# The mean nearest-neighbour distance and density of crystals of space group Pm-3m

For 13 crystals of space group Pm-3m we tabulate the mean nearest-neighbour distance and density. These are computed results, obtained with PBEsol using Quantum ESPRESSO 7.5. The mean atomic mass is simply read off from the formula of each crystal, not obtained from the calculations.

| crystal | mean atomic mass (u) | mean nearest-neighbour distance (Å) | density (g/cm³) |
|---|---|---|---|
| Li3OF | 11.2 | 1.975 | 1.9 |
| Mn3CuC | 48.1 | 2.047 | 7.4 |
| Li8TeO3 | 19.3 | 2.194 | 2.8 |
| Sc3TiN4 | 29.8 | 2.195 | 4.7 |
| Ni3NCl3 | 42.3 | 2.251 | 5.4 |
| Zn4S3O | 46.7 | 2.429 | 5.4 |
| BaCd3O4 | 67.3 | 2.477 | 7.4 |
| KLi3Br4 | 47.4 | 2.920 | 3.2 |
| Sr3CaS4 | 53.9 | 2.947 | 3.5 |
| Na4I3F | 61.5 | 3.093 | 3.5 |
| Te | 127.6 | 3.146 | 6.8 |
| Sr4Te3Se | 101.5 | 3.258 | 4.9 |
| Ba3SiSe | 103.8 | 3.265 | 3.9 |

Of the crystals listed, Ba3SiSe has the largest mean nearest-neighbour distance (3.265 Å) and Li3OF the smallest (1.975 Å). The mean atomic mass and the mean nearest-neighbour distance tend to rise together: a higher mean atomic mass mostly goes with a larger mean nearest-neighbour distance. One case running against this is Mn3CuC, whose mean atomic mass (48.1 u) exceeds that of Ni3NCl3 (42.3 u) while its mean nearest-neighbour distance (2.047 Å) is smaller than that of Ni3NCl3 (2.251 Å). Although Mn3CuC and KLi3Br4 are almost matched in mean atomic mass (48.1 u versus 47.4 u), they are well apart in mean nearest-neighbour distance (2.047 Å versus 2.920 Å).